### Computed density of states near the Fermi level, work function and mean nearest-neighbour distance for films that contain antimony

The table lists density of states near the Fermi level, work function and mean nearest-neighbour distance for 19 films that contain antimony, all computed with PBE in VASP.

| crystal | crystal structure | film | DOS within 0.2 eV of the Fermi level (states/eV per atom) | work function (eV) | mean nearest-neighbour distance (Å) |
|---|---|---|---|---|---|
| InNi2Sb(100) | Pmn2_1 | 7.6 Å | 0.490 | 4.36 | 2.53 |
| Cu2Sb(100) | P4/nmm | 8.1 Å | 0.386 | 4.66 | 2.56 |
| Mg2Sb3(11-20) | P-3m1 | 4.8 Å | 0.644 | 4.49 | 2.85 |
| GaSb(100) | I-4m2 | 11.1 Å | 0.346 | 4.40 | 2.90 |
| LaAlNiSb(100) | Pmn2_1 | 4.2 Å | 0.852 | 4.50 | 2.52 |
| CuAuSb2(10-10) | P-3m1 | 3.8 Å | 0.253 | 4.07 | 2.67 |
| In2SbAs(11-20) | R-3m | 4.1 Å | 0.337 | 4.69 | 2.72 |
| Ti2Sb(001) | I4/mmm | 22.2 Å | 0.931 | 3.54 | 2.78 |
| MnSb4(110) | C2/m | 3.9 Å | 0.568 | 4.33 | 2.67 |
| BaSb2(010) | C2/m | 12.9 Å | 0.519 | 3.43 | 3.13 |
| Pt3SnSb2(10-10) | – | 11 Å, Sn at the surface | 0.453 | 4.36 | 2.74 |
| PtSb2(10-10) | P-3m1 | 10.4 Å | 0.453 | 4.44 | 2.65 |
| LaCuSbO(100) | P4/nmm | 8.2 Å | 0.382 | 2.89 | 2.41 |
| LuScBiSb(11-20) | – | 9 Å, Bi at the surface | 0.297 | 4.04 | 2.93 |
| CrSb(10-10) | – | 10 Å, Sb at the surface | 0.458 | 4.81 | 2.73 |
| CrSb2(010) | Pnnm | 13.8 Å | 0.592 | 4.66 | 2.73 |
| GaAlSb2(010) | Cm | 11.0 Å | 0.282 | 4.32 | 2.68 |
| NiSb2(100) | Pnnm | 13.1 Å | 0.412 | 4.41 | 2.51 |
| PtSb(10-10) | NiAs type | 14.6 Å | 0.549 | 4.48 | 2.75 |

Ti2Sb(001) has the highest density of states near the Fermi level (0.931 states/eV per atom), CuAuSb2(10-10) the lowest (0.253 states/eV per atom). In this set, the density of states near the Fermi level shows no clear trend with the work function. The 3 crystals that contain copper have a mean density of states near the Fermi level of 0.340 states/eV per atom, the others 0.511 states/eV per atom.